**Computed lattice parameter a and elastic constant C33 for crystals of space group P-4m2**

For 8 crystals of space group P-4m2 we calculated the lattice parameter a and elastic constant C33 with EAM, using LAMMPS. The results are collected in the table below.

\begin{tabular}{lrr}
\hline
crystal & a (Å) & C33 (GPa) \\
\hline
Fe3Co2Pt7 & 3.756 & 290.0 \\
Fe3Pd3Pt2 & 3.789 & 243.3 \\
Fe2Co3Pd3 & 3.715 & 215.8 \\
Fe2Co3Au3 & 3.764 & 199.0 \\
Fe2Co3Ni3 & 3.549 & 193.0 \\
AlFeCo3Pd3 & 3.776 & 192.2 \\
Cu7Ag2Pt3 & 3.719 & 174.8 \\
Mg3Au8Pd & 5.383 & 156.3 \\
\hline
\end{tabular}

The highest elastic constant C33 in the table belongs to Fe3Co2Pt7, and the lowest elastic constant C33 belongs to Mg3Au8Pd. The elastic constant C33 and the lattice parameter a of these crystals do not follow each other in any clear way.